# Electron affinity and band gap of sheets that contain sulfur

Below are electron affinity and band gap of 7 sheets that contain sulfur. We calculated them with Quantum ESPRESSO at the PBE level. All calculations start from structures relaxed with LDA.

<table>
<tr><th>crystal</th><th>electron affinity (eV)</th><th>band gap (eV)</th></tr>
<tr><td>MnSnP2S6</td><td>4.3</td><td>0.94</td></tr>
<tr><td>GaSBr</td><td>4.7</td><td>1.49</td></tr>
<tr><td>CrSBr</td><td>5.1</td><td>0.54</td></tr>
<tr><td>MoSeS</td><td>3.8</td><td>1.75</td></tr>
<tr><td>MnSnP2Se4S2</td><td>4.1</td><td>0.73</td></tr>
<tr><td>NbReW2S8</td><td>4.0</td><td>1.78</td></tr>
<tr><td>MoS2</td><td>4.0</td><td>1.88</td></tr>
</table>

The band gap ranges from 0.54 eV for CrSBr to 1.88 eV for MoS2. The band gap and the electron affinity tend to move in opposite directions. GaSBr breaks the pattern when set beside MnSnP2Se4S2. Its band gap is larger (1.49 eV against 0.73 eV). Its electron affinity, however, is larger (4.7 eV against 4.1 eV).